Using CP2K 2026.2 at the LDA level, I obtained the band gap, electron affinity and effective electron mass of 6 sheets that contain tellurium, as listed below. I took the crystal structures from earlier relaxations with r2SCAN+D3(BJ).

| crystal | form | band gap (eV) | electron affinity (eV) | electron mass (mₑ) |
|---|---|---|---|---|
| Bi2Te3 | 3 layers | 0.5 | 4.746 | 0.076 |
| GeBiTe3 | 4 layers | 0.4 | 4.731 | 0.082 |
| Bi3SbTe6 | single layer | 0.8 | 4.644 | 0.088 |
| BiSb5Te9 | single layer | 0.7 | 4.582 | 0.091 |
| Mo2TeS3 | single layer | 1.5 | 4.074 | 0.503 |
| GaTe | 2 layers | 1.3 | 3.842 | 0.243 |

Crystals with a larger electron affinity mostly have a smaller effective electron mass. Not every pair follows this. For Mo2TeS3 the electron affinity is 4.074 eV and for GaTe it is 3.842 eV, so Mo2TeS3 has the larger electron affinity, yet the effective electron mass of Mo2TeS3, 0.503 mₑ, is larger than that of GaTe, 0.243 mₑ.